# Calculated elastic constant C13, density of states near the Fermi level and elastic constant C12 in crystals of space group P4/mmm

Calculated elastic constant C13, density of states near the Fermi level and elastic constant C12 are given here for 9 crystals of space group P4/mmm. The method is PBE, and the program is the unnamed code.

```
crystal	C13 (GPa)	DOS within 0.2 eV of the Fermi level (states/eV per atom)	C12 (GPa)
Al2CoPt	150.55	0.320	164.95
Cr2CN	124.74	0.733	210.52
InPt5Pb	121.97	0.461	138.12
KLaNb2O6	96.38	0.297	86.04
TiVZn6	88.59	0.673	90.20
NaSc2AgTe4	28.94	0.268	21.07
NaSc2CuTe4	28.81	0.281	20.04
Na4Ca2CS2	18.06	0.975	25.22
Ba2MnHgS4	8.54	0.239	3.80
```

The density of states near the Fermi level is highest for Na4Ca2CS2 (0.975 states/eV per atom). It is lowest for Ba2MnHgS4 (0.239 states/eV per atom). A higher density of states near the Fermi level mostly goes with a higher elastic constant C12. This is a tendency, not a strict rule. One exception is Na4Ca2CS2. Its density of states near the Fermi level of 0.975 states/eV per atom exceeds the 0.320 states/eV per atom of Al2CoPt. Its elastic constant C12, 25.22 GPa, is nevertheless lower than the 164.95 GPa of Al2CoPt.

Calculations of this kind do not show whether all of these crystals can be made. Some of them exist only on paper.